## Work function, surface energy and mean nearest-neighbour distance of films with (110) faces

The following table contains calculated work function, surface energy and mean nearest-neighbour distance for 13 films with (110) faces. All calculations used r2SCAN and were run in the unnamed code.

```
crystal       crystal structure    film  work function (eV)  surface energy (J/m²)  mean nearest-neighbour distance (Å)
YPt2Ge2(110)             P4/nmm   6.3 Å               4.321                    1.2                                 2.58
MnAl2Ni(110)             P4/mmm   4.0 Å               4.574                    1.7                                 2.49
TiAlRu2(110)             P4/mmm   8.5 Å               4.591                    2.6                                 2.57
CeS(110)              rock salt   4.0 Å               2.456                    1.3                                 2.75
NiCu2(110)             fluorite   5.6 Å               4.847                    1.5                                 2.31
Ti(110)                     fcc  12.9 Å               3.300                    2.0                                 2.81
MoAs2(110)                 C2/m   6.1 Å               4.802                    1.1                                 2.53
MgTi(110)             CsCl type  11.8 Å               4.101                    1.5                                 2.86
Ra(110)                     bcc   7.2 Å               2.255                    0.3                                 4.44
WMoN(110)                  Imma   6.0 Å               4.260                    2.9                                 2.00
Nb2Mo3(110)                C2/m  12.7 Å               3.995                    3.1                                 2.68
NiCu(110)                P4/mmm  15.7 Å               4.899                    2.2                                 2.45
Ta8Au(110)               I4/mmm  13.6 Å               4.792                    3.0                                 2.81
```

The values of work function span the interval between 2.255 eV, for Ra(110), and 4.899 eV, for NiCu(110). Crystals with a larger work function generally have a smaller mean nearest-neighbour distance, although the trend is not without exceptions. A comparison of MoAs2(110) and WMoN(110) runs against this tendency. MoAs2(110) has the larger work function of the two (4.802 eV against 4.260 eV), while its mean nearest-neighbour distance (2.53 Å) is larger than that of WMoN(110) (2.00 Å). A comparison of MgTi(110) with CeS(110) gives a further counter-example. Despite its larger work function (4.101 eV, against 2.456 eV for CeS(110)), MgTi(110) shows a mean nearest-neighbour distance of 2.86 Å, which is larger than the value of 2.75 Å obtained for CeS(110). The mean work function is 4.773 eV for the 3 crystals that contain nickel and 3.887 eV for those that do not.